Table of ionisation energy, electron affinity and minimum direct gap for films that contain gallium

This table lists ionisation energy, electron affinity and minimum direct gap for 13 films that contain gallium. All values were calculated with HSE06 in the unnamed plane-wave code. The crystal structures were relaxed with PBEsol before these calculations.

| crystal | crystal structure | film | ionisation energy (eV) | electron affinity (eV) | minimum direct gap (eV) |
|---|---|---|---|---|---|
| Y2ScGaN4(11-20) | R3m | 4.9 Å | 3.75 | 2.098 | 1.7 |
| Sc3GaIn2N6(010) | C2/m | 14.4 Å | 4.50 | 2.845 | 1.7 |
| GaIn3AsN3(11-20) | P3m1 | 7.1 Å | 4.60 | 4.394 | 0.5 |
| GaAlN2(110) | – | 8 Å, Al at the surface | 4.82 | 2.673 | 3.0 |
| AlGaInSb3(100) | Imm2 | 8.9 Å | 4.97 | 3.750 | 1.3 |
| Ga2HgSe2(010) | C2/m | 9.3 Å | 5.22 | 3.866 | 1.4 |
| GaIn2As3(11-20) | P3m1 | 8.4 Å | 5.34 | 3.700 | 1.6 |
| Na2GaCoO4(010) | C2/m | 5.9 Å | 5.36 | 2.359 | 3.0 |
| AlGa4As3P2(100) | I-4m2 | 7.9 Å | 5.62 | 3.880 | 2.2 |
| GaCuO2(100) | Pna2_1 | 13.3 Å | 5.66 | 4.630 | 1.2 |
| GaIn3N4(11-20) | R3m | 5.2 Å | 5.70 | 4.270 | 1.4 |
| GaCuSe2(110) | I-42d | 17.7 Å | 5.74 | 3.933 | 1.8 |
| GaP(110) | zinc blende | 3.8 Å | 6.05 | 3.490 | 2.8 |

For the 5 crystals that contain indium, the minimum direct gap averages 1.3 eV. For all others it averages 2.1 eV. Where the electron affinity is larger, the minimum direct gap is usually smaller. Compare GaP(110) with Y2ScGaN4(11-20). The electron affinity of GaP(110), 3.490 eV, is larger than the 2.098 eV of Y2ScGaN4(11-20). The minimum direct gap of GaP(110), 2.8 eV, is larger than the 1.7 eV of Y2ScGaN4(11-20). This goes against the tendency.